For 10 crystals that contain hafnium I ran optB88-vdW calculations in VASP. The table shows the resulting mean nearest-neighbour distance, formation energy and density. The average atomic mass is fixed by the formula, so it doesn't depend on the calculations.

| crystal | structure | mean atomic mass (u) | mean nearest-neighbour distance (Å) | formation energy (eV/atom) | density (g/cm³) |
|---|---|---|---|---|---|
| HfNb2N3 | I4/mmm | 67.7 | 2.20 | -1.41 | 9.90 |
| HfMoN2 | P312 | 75.6 | 2.23 | -1.13 | 11.41 |
| Zr2HfN3 | I4/mmm | 67.2 | 2.26 | -1.98 | 9.31 |
| ZrHf3N4 | P-6m2 | 85.3 | 2.27 | -1.94 | 12.02 |
| ZrHfC2 | R-3m | 73.4 | 2.33 | -1.06 | 9.52 |
| Hf2SO | P-6m2 | 101.3 | 2.44 | -2.00 | 11.54 |
| HfAlPd | half-Heusler | 104.0 | 2.68 | -0.54 | 8.71 |
| HfIr2 | cubic Laves | 187.6 | 2.77 | -0.67 | 18.43 |
| Hf5Se4 | I4/m | 134.3 | 2.77 | -0.96 | 10.50 |
| Hf3Cu | Cu3Au type | 149.8 | 3.01 | 0.07 | 12.91 |

Of all the entries, Hf3Cu comes out with the largest mean nearest-neighbour distance (3.01 Å), while the smallest mean nearest-neighbour distance belongs to HfNb2N3 (2.20 Å). The mean atomic mass and the mean nearest-neighbour distance follow each other fairly well: a higher mean atomic mass mostly means a larger mean nearest-neighbour distance, with some exceptions. One case that doesn't fit is HfNb2N3 compared with Zr2HfN3. The mean atomic mass of HfNb2N3 is 67.7 u and that of Zr2HfN3 is 67.2 u, but the mean nearest-neighbour distance of HfNb2N3 (2.20 Å) is smaller than the 2.26 Å of Zr2HfN3.